**Computed maximum shift of a host atom and defect formation energy of oxygen interstitials in crystals that contain oxygen**

Using MACE with MACE-MPA-0, I obtained maximum shift of a host atom and defect formation energy for 14 oxygen interstitials in crystals that contain oxygen. These are listed in the table.

| crystal | crystal structure | defect | max. shift of a host atom (Å) | defect formation energy (eV) |
|---|---|---|---|---|
| BeO | wurtzite | O interstitial, +2.4% biaxial strain in the (0001) plane, cell of 37 atoms | 0.69 | 8.7 |
| MgO | rock salt | O interstitial, cell of 55 atoms | 0.69 | 7.8 |
| Ta2O5 | C2/c | O interstitial, cell of 29 atoms | 0.72 | 5.9 |
| Al2O3 | C2/m | O interstitial, cell of 31 atoms | 0.37 | 2.3 |
| Mg7ZnO8 | C2/m | O interstitial, cell of 33 atoms | 0.65 | 2.2 |
| MgGeO3 | R32 | O interstitial, cell of 41 atoms | 0.71 | 2.1 |
| Al2GaInO6 | Cm | O interstitial, cell of 31 atoms | 1.09 | 1.8 |
| Al2AsPO8 | I-4 | O interstitial, cell of 25 atoms | 1.14 | 1.7 |
| ZrHf2TiO8 | Pm | O interstitial, cell of 25 atoms | 0.50 | 1.7 |
| In2O3 | Pbca | O interstitial, cell of 41 atoms | 0.68 | 1.5 |
| Si2N2O | Cmc2_1 | O interstitial, cell of 31 atoms | 0.68 | 1.4 |
| HfTiO4 | P-42_1m | O interstitial, cell of 25 atoms | 0.98 | 1.4 |
| MgZnO2 | P-4m2 | O interstitial, cell of 33 atoms | 0.77 | 1.2 |
| InCuO2 | R-3m | O interstitial, cell of 29 atoms | 0.25 | -0.4 |

Comparing the defect formation energy with the maximum shift of a host atom, I find no consistent pattern. The largest maximum shift of a host atom in the table belongs to the O interstitial in Al2AsPO8 (1.14 Å), the smallest to the O interstitial in InCuO2 (0.25 Å). Defect energies are for neutral defects, with atoms exchanged with the pure elements.